This memo covers 10 sheets that contain tellurium. For each one the table gives the mean nearest-neighbour distance and band gap, calculated with rev-vdW-DF2 in VASP 6.6.1.

```
crystal                         form  mean nearest-neighbour distance (Å)  band gap (eV)
ZnBi2Te4                    2 layers                               2.9967           0.33
BiSb3Te3Se3                 2 layers                               2.9136           0.29
SnTeSe                  single layer                               2.8386           0.00
HfTaTe4                     3 layers                               2.8258           0.00
Sc2TeSe2                    3 layers                               2.7392           0.19
GaTlTeSe                    2 layers                               2.6893           0.28
HfSnTe2S2                   2 layers                               2.6636           0.00
WTeSe        turned 180°, Te over Se                               2.6148           0.83
Pt3Te3Se2S              single layer                               2.5960           0.00
W3TeSe2S3               single layer                               2.4835           1.55
```

Knowing the band gap of a crystal in this set tells me little about its mean nearest-neighbour distance.